### Computed volume per atom and density for crystals that contain palladium

In this section I turn to 17 crystals that contain palladium. Their volume per atom and density, as listed below, come from calculations with MEAM that I carried out in LAMMPS 22 Jul 2025. The column of mean atomic masses stands apart from the others: its values follow from the composition alone.

| crystal | structure | volume per atom (Å³) | mean atomic mass (u) | density (g/cm³) |
|---|---|---|---|---|
| Ni6Pd | R-3 | 11.575 | 65.5 | 9.4 |
| Ni5Pd | C2/m | 11.697 | 66.6 | 9.5 |
| Co5Pd | P-6m2 | 11.803 | 66.8 | 9.4 |
| Ni3Pd | C2/m | 12.056 | 70.6 | 9.7 |
| Ni3Pd | P6_3/mmc | 12.080 | 70.6 | 9.7 |
| Co3Pd | Pmmm | 12.153 | 70.8 | 9.7 |
| Co2Pd | I4/mmm | 12.296 | 74.8 | 10.1 |
| Fe3Pd | Fm-3m | 12.329 | 68.5 | 9.2 |
| Co5Pd3 | C2/m | 12.739 | 76.7 | 10.0 |
| NiPd | P4/nmm | 12.960 | 82.6 | 10.6 |
| Co2Pd | P6_3/mmc | 12.970 | 74.8 | 9.6 |
| CoPd | Pm | 13.075 | 82.7 | 10.5 |
| CoPd | Fd-3m | 13.075 | 82.7 | 10.5 |
| NiPd | P-6m2 | 13.107 | 82.6 | 10.5 |
| CoPd | R-3m | 13.159 | 82.7 | 10.4 |
| NiPd | R-3m | 13.186 | 82.6 | 10.4 |
| CoPd3 | P6_3/mmc | 13.627 | 94.5 | 11.5 |

The largest volume per atom in the table belongs to CoPd3 and the smallest to Ni6Pd. I find that volume per atom and mean atomic mass tend to rise together: where the volume per atom is larger, the mean atomic mass is usually higher as well. A counterexample: NiPd (R-3m) (volume per atom 13.186 Å³, mean atomic mass 82.6 u) and CoPd (Pm) (volume per atom 13.075 Å³, mean atomic mass 82.7 u). The volume per atom of NiPd (R-3m) is larger, yet its mean atomic mass is lower.